Each row of the table is one of 8 point defects in crystals that contain manganese, and the columns give the maximum shift of a host atom, defect formation energy and maximum atomic spin moment. These values were obtained by calculation with r2SCAN in VASP 6.6.1.

```
crystal,crystal structure,defect,max. shift of a host atom (Å),defect formation energy (eV),max. spin moment of an atom (μB)
MnCO3,R-3c,"C vacancy, cell of 39 atoms",0.5,5.2,4.567
Na14Mn2O9,P-3,"Na vacancy (site 1 of 3), cell of 24 atoms",0.2,0.8,4.355
KMnBi,P4/nmm,"Bi-on-Mn antisite, cell of 24 atoms",0.3,1.6,4.287
MnPd,CsCl type,"Mn vacancy, cell of 31 atoms",0.1,1.6,4.193
ZrMnF6,Fm-3m,"Mn vacancy, cell of 31 atoms",0.1,7.8,4.067
La2MnSb4,P-4m2,"La interstitial, cell of 29 atoms",0.3,0.2,4.055
MnAlGe,P4/nmm,"Mn vacancy, cell of 23 atoms",0.1,0.9,2.849
MgMnO3,R-3,"Mg-on-Mn antisite, cell of 40 atoms",0.1,2.6,2.789
```

The defect formation energy and the maximum shift of a host atom do not follow each other in any clear way across these crystals. Of all the crystals listed, the Mn vacancy in ZrMnF6 has the highest defect formation energy and the La interstitial in La2MnSb4 the lowest defect formation energy, with 7.8 eV and 0.2 eV.

We treat the defects as neutral, and their energies are given for atoms exchanged with the pure elements.